For 6 films that contain nickel, the table gives the work function, surface energy, density of states near the Fermi level and mean nearest-neighbour distance as calculated with PBE in VASP.

| crystal | crystal structure | film | work function (eV) | surface energy (J/m²) | DOS within 0.2 eV of the Fermi level (states/eV per atom) | mean nearest-neighbour distance (Å) |
|---|---|---|---|---|---|---|
| TaNi3(100) | Pmmn | 10.6 Å | 4.81 | 2.21 | 0.597 | 2.52 |
| HfNi(001) | Cmcm | 4.1 Å | 4.05 | 1.90 | 1.017 | 2.49 |
| Al2CoNi(100) | I4/mmm | 4.1 Å | 4.74 | 1.86 | 0.806 | 2.47 |
| Al2NiPt(100) | Pmn2_1 | 4.1 Å | 4.70 | 1.64 | 0.527 | 2.49 |
| Ga2Ni3Sb2(110) | C2/m | 3.6 Å | 4.39 | 0.74 | 0.581 | 2.37 |
| Ni2PI(100) | Pmn2_1 | 5.2 Å | 5.26 | 0.25 | 0.770 | 2.28 |

- In most cases, where the surface energy is higher, the mean nearest-neighbour distance is larger too.
- The tendency does not hold for Al2CoNi(100) and Al2NiPt(100). Although Al2CoNi(100) has a higher surface energy (1.86 J/m², compared with 1.64 J/m²), its mean nearest-neighbour distance is smaller: 2.47 Å against 2.49 Å.
- The highest surface energy in the table belongs to TaNi3(100), the lowest surface energy to Ni2PI(100).